This table collects calculated work function and density of states near the Fermi level for 13 films with (010) faces, obtained with LDA as implemented in SIESTA 5.4.2. Before these calculations, all structures had been relaxed with PBEsol.

```
crystal        crystal structure    film  work function (eV)  DOS within 0.2 eV of the Fermi level (states/eV per atom)
CrMo(010)                   Cmmm  10.7 Å                4.54                                                       0.96
Pd2RhIr(010)                C2/m   5.4 Å                5.13                                                       1.75
RhIr3(010)                  C2/m   8.1 Å                4.71                                                       1.30
W2Si3Ge(010)                Amm2   6.9 Å                4.48                                                       0.67
W3Mo2(010)                  Fmmm   6.7 Å                4.81                                                       0.97
CrSb2(010)                  Pnnm  16.9 Å                4.72                                                       0.78
FeCo(010)                   Cmme   7.9 Å                5.00                                                       1.24
TiVO4(010)                  Cmmm   6.5 Å                5.38                                                       0.33
PtIrSiGe(010)             Pmc2_1  12.2 Å                4.95                                                       0.21
Al3Ir(010)                  C2/m   8.7 Å                4.30                                                       0.45
NiPtSiGe(010)             Pmc2_1   5.9 Å                4.82                                                       0.62
TiAl4Ni(010)                Amm2   7.8 Å                4.15                                                       0.60
MnCoP(010)                  Pnma   3.4 Å                4.58                                                       0.86
```

Of all entries, Pd2RhIr(010) has the highest density of states near the Fermi level (1.75 states/eV per atom) and PtIrSiGe(010) the lowest (0.21 states/eV per atom). Sorting the entries by work function gives no recognizable pattern in the density of states near the Fermi level.